Sheets that contain tellurium and their calculated interlayer binding energy, band gap and mean nearest-neighbour distance

For 10 sheets that contain tellurium, the interlayer binding energy, band gap and mean nearest-neighbour distance were obtained from r2SCAN+D3(BJ) calculations in GPAW 26.7.0 and are collected in the following table.

```
crystal                         form  binding energy of the two layers (J/m²)  band gap (eV)  mean nearest-neighbour distance (Å)
Ti2PTe2       turned 180°, Te over P                                   0.4497          0.000                               2.5909
HfTeSe       turned 180°, Se over Hf                                   0.3053          0.171                               2.7394
Ga2TeSe   parallel, Te over a hollow                                   0.2457          1.417                               2.4964
Bi2Te2Se     turned 180°, Te over Te                                   0.3029          0.847                               3.0150
MoTeS           parallel, Te over Mo                                   0.4272          0.000                               2.5179
Bi2TeSe2        parallel, Se over Se                                   0.1720          1.282                               2.9365
ZnSnTe2         parallel, Te over Zn                                   0.2559          0.291                               2.6995
GaInTeSe     turned 180°, Te over Se                                   0.1517          1.589                               2.6277
Bi2Te2S         parallel, Te over Te                                   0.1827          1.056                               3.0125
GaInTe2      turned 180°, Te over In                                   0.2360          1.185                               2.6767
```

A higher interlayer binding energy is generally accompanied by a smaller band gap, although the trend is not strict. An exception is found for Ga2TeSe and Bi2Te2S. The interlayer binding energy of Ga2TeSe is higher (0.2457 J/m² against 0.1827 J/m²), yet its band gap is larger (1.417 eV against 1.056 eV). For the 3 crystals that contain gallium, the band gap averages 1.397 eV, against 0.521 eV for all other entries.